**Mean nearest-neighbour distances in a set of crystals of space group P-3m1**

Below are the mean nearest-neighbour distances of 8 crystals of space group P-3m1. We calculated them with PBE+D2, using Quantum ESPRESSO. Unlike the other values, the mean atomic mass is simply worked out from the formula.

```
crystal    mean atomic mass (u)  mean nearest-neighbour distance (Å)
SbTe                     124.68                                 3.01
Sc2Ge2Te5                 97.02                                 2.89
Mg3Sb2                    63.29                                 2.88
Sc2Ge2Se5                 70.00                                 2.70
CuI                       95.22                                 2.61
MoTeSe                   100.84                                 2.61
Sc2Ge2S5                  43.94                                 2.58
NiO2                      30.23                                 1.88
```

SbTe has the largest mean nearest-neighbour distance in the table, at 3.01 Å. NiO2 has the smallest mean nearest-neighbour distance, at 1.88 Å. Compare the mean nearest-neighbour distance with the mean atomic mass. In most cases the crystal whose mean nearest-neighbour distance is larger also has the higher mean atomic mass. Mg3Sb2 is an exception. Its mean nearest-neighbour distance is larger than that of MoTeSe (2.88 Å against 2.61 Å). Yet its mean atomic mass is lower: 63.29 u against 100.84 u.